The table lists the layer spacing, band gap and mean nearest-neighbour distance of 8 sheets that contain selenium, calculated with rev-vdW-DF2 in VASP 6.6.1.

```
crystal                         form  layer spacing (Å)  band gap (eV)  mean nearest-neighbour distance (Å)
CdSiTe2Se    turned 180°, Te over Si              10.33          0.000                                2.780
Ge3SnSe3S                   2 layers              14.62          0.000                                2.644
WTeSe           parallel, Se over Te               7.47          0.843                                2.615
TiSe2           parallel, Se over Se               6.65          0.000                                2.553
Ge6Sn2Se5S3                 2 layers              11.10          0.938                                2.542
ReMoSe4                     2 layers               6.57          0.000                                2.522
Ge4Se3S                     2 layers               5.47          1.068                                2.521
Cr2TeSe                     2 layers               6.42          0.000                                2.473
```

- The largest layer spacing in the table belongs to Ge3SnSe3S (14.62 Å), the smallest to Ge4Se3S (5.47 Å).
- As the layer spacing rises, the mean nearest-neighbour distance mostly rises too, though not in every case.
- Ge6Sn2Se5S3 runs against this trend: its layer spacing is larger than that of WTeSe (11.10 Å against 7.47 Å), yet its mean nearest-neighbour distance, at 2.542 Å, is smaller than the 2.615 Å of WTeSe.
- Taken as a group, the 3 crystals that contain sulfur have a mean layer spacing of 10.40 Å, while the others have one of 7.49 Å.